**A computational survey of density, lattice parameter a and band gap in crystals of space group Pnnm**

For 8 crystals of space group Pnnm, the density, lattice parameter a and band gap were determined by calculation. The method was AM05 and the code was VASP.

| crystal | density (g/cm³) | a (Å) | band gap (eV) |
|---|---|---|---|
| Bi2SO2 | 9.170 | 3.83 | 0.80 |
| LaAuO2 | 9.150 | 5.47 | 2.17 |
| RuSb2 | 9.134 | 5.95 | 0.00 |
| FeTe2 | 8.492 | 5.16 | 0.00 |
| RuAs2 | 8.434 | 5.42 | 0.44 |
| RuP2 | 6.364 | 5.10 | 0.45 |
| MnS2 | 4.917 | 4.63 | 0.00 |
| Mg2C3 | 2.242 | 5.27 | 1.61 |

Values of the lattice parameter a range from 3.83 Å for Bi2SO2 to 5.95 Å for RuSb2. Comparison of the lattice parameter a with the density reveals no consistent trend across these crystals. Among the 3 crystals that contain ruthenium, the mean lattice parameter a is 5.49 Å. The remaining crystals have a mean of 4.87 Å. The series RuP2 5.10 Å, RuAs2 5.42 Å, RuSb2 5.95 Å differs only in one element, taken from successive rows of the same group, and shows a steady increase in the lattice parameter a.